For each of the 10 films with (110) faces below, the electron affinity, band gap and ionisation energy were calculated with r2SCAN+D3(BJ), using GPAW. Before these calculations, the structures had been relaxed using PBEsol.

```
crystal       crystal structure              film  electron affinity (eV)  band gap (eV)  ionisation energy (eV)
BP(110)             zinc blende            20.8 Å                   5.070            0.6                    5.66
AlP(110)            zinc blende            11.6 Å                   4.464            1.6                    6.02
HgTe(110)           zinc blende            11.5 Å                   4.299            0.7                    5.02
GaSb(110)           zinc blende            13.0 Å                   4.031            0.7                    4.70
CuCl(110)           zinc blende             9.4 Å                   3.956            1.4                    5.40
GaAgTe2(110)              I-42d            11.1 Å                   3.853            1.6                    5.43
SiC(110)            zinc blende  13.9 Å, H-capped                   3.224            2.1                    5.29
NaCl(110)             rock salt             9.9 Å                   1.395            5.1                    6.52
BaO(110)              rock salt            11.7 Å                   0.733            2.0                    2.74
CsBr(110)             CsCl type            12.0 Å                   0.690            4.8                    5.47
```

- Of the crystals listed, NaCl(110) has the largest band gap (5.1 eV) and BP(110) the smallest (0.6 eV).
- As a rule, though not always, a larger band gap comes with a smaller electron affinity.
- Compare AlP(110) and GaSb(110): the band gap is larger for AlP(110) (1.6 eV as opposed to 0.7 eV), yet the electron affinity of AlP(110) is larger, at 4.464 eV against 4.031 eV.